### Calculated mean nearest-neighbour distance and surface energy of films with (110) faces

Calculated values of mean nearest-neighbour distance and surface energy are given for 9 films with (110) faces. All calculations were carried out in SevenNet at the SevenNet-0 level.

| crystal | crystal structure | film | mean nearest-neighbour distance (Å) | surface energy (J/m²) |
|---|---|---|---|---|
| Fe2RuPb(110) | Heusler | 8.7 Å | 2.4878 | 0.3 |
| KNaSe(110) | half-Heusler | 5.2 Å | 2.9714 | 0.2 |
| AlCuTe2(110) | I-42d | 4.3 Å | 2.5917 | 0.2 |
| WSiGe(110) | I4mm | 13.8 Å | 2.5627 | 0.9 |
| NiW(110) | P4/mmm | 11.2 Å | 2.5652 | 2.9 |
| MnRhSb(110) | half-Heusler | 6.4 Å | 2.6060 | 1.3 |
| TiNbRu2(110) | Heusler | 6.6 Å | 2.6034 | 1.5 |
| TaAlO4(110) | C2/m | 10.9 Å | 1.8541 | 0.8 |
| CeS(110) | rock salt | 16.1 Å | 2.8199 | 1.0 |

Of the crystals listed, KNaSe(110) has the largest mean nearest-neighbour distance, 2.9714 Å, and TaAlO4(110) has the smallest mean nearest-neighbour distance, 1.8541 Å. The mean nearest-neighbour distances and surface energies in the table show no consistent connection. For WSiGe(110) and NiW(110), the mean nearest-neighbour distances agree closely (2.5627 Å and 2.5652 Å), while the surface energy is 0.9 J/m² for the first and 2.9 J/m² for the second.